**Electron affinity, minimum direct gap, surface energy and ionisation energy for a set of films that contain antimony**

For 10 films that contain antimony, the electron affinity, minimum direct gap, surface energy and ionisation energy were calculated with PBEsol, using GPAW 26.7.0, and are given below.

| crystal | crystal structure | film | electron affinity (eV) | minimum direct gap (eV) | surface energy (J/m²) | ionisation energy (eV) |
|---|---|---|---|---|---|---|
| K3Sb(110) | Fm-3m | 5.9 Å | 2.02 | 0.237 | 0.2 | 2.3 |
| BaSbBr(010) | Fdd2 | 7.7 Å | 3.00 | 0.326 | 0.3 | 3.2 |
| LiSbBr2F2(100) | Pmn2_1 | 5.9 Å | 3.53 | 2.188 | 0.4 | 5.7 |
| GaInSbP(11-20) | P3m1 | 6.3 Å | 4.57 | 0.659 | 0.4 | 4.8 |
| BaCd2Sb2(10-11) | P-3m1 | 3.7 Å | 3.31 | 1.006 | 0.4 | 4.0 |
| AlIn2Sb2As(11-20) | P3m1 | 4.4 Å | 3.70 | 1.483 | 0.4 | 5.1 |
| AlGaInSb3(010) | Imm2 | 8.9 Å | 3.88 | 0.648 | 0.5 | 4.5 |
| Li3Sb(110) | Fm-3m | 9.2 Å | 2.92 | 0.871 | 0.6 | 3.8 |
| Al3Sb2P(100) | Imm2 | 10.5 Å | 4.54 | 0.824 | 0.7 | 5.1 |
| Al6SbAs2P3(100) | C2 | 12.0 Å | 4.50 | 0.808 | 0.9 | 5.3 |

Where the electron affinity was larger, the ionisation energy was usually higher too. GaInSbP(11-20) and LiSbBr2F2(100) went against this. With an electron affinity of 4.57 eV, GaInSbP(11-20) exceeded LiSbBr2F2(100), at 3.53 eV, yet the ionisation energy of GaInSbP(11-20) was 4.8 eV and thus lower than the 5.7 eV of LiSbBr2F2(100). The 4 crystals that contain aluminium had a mean ionisation energy of 5.0 eV, the others one of 4.0 eV. The calculated ionisation energy was highest for LiSbBr2F2(100) (5.7 eV) and lowest for K3Sb(110) (2.3 eV).